Calculations with vdW-DF-cx in SIESTA 5.4.2 were carried out for 6 crystals of space group Pm, and the resulting lattice parameter a and effective hole mass are tabulated below.

```
crystal          a (Å)  hole mass (mₑ)
Zn3Cd3Te2Se2S2  5.9794            0.29
Ge4TeSe3        4.4222            0.36
Mg3Zn2CdS6      6.8931            0.57
Na10In2Se7S     6.9678            0.54
W4Te3S5         5.6946            0.77
Mg4ZnCdAs4      6.7877            0.30
```

Of the crystals listed, W4Te3S5 has the largest effective hole mass (0.77 mₑ), while Zn3Cd3Te2Se2S2 has the smallest effective hole mass (0.29 mₑ). The effective hole mass and the lattice parameter a appear to vary independently of each other in this set. If the crystals that contain cadmium are taken separately, 3 in number, their mean effective hole mass is found to be 0.39 mₑ, compared with 0.56 mₑ for the remainder.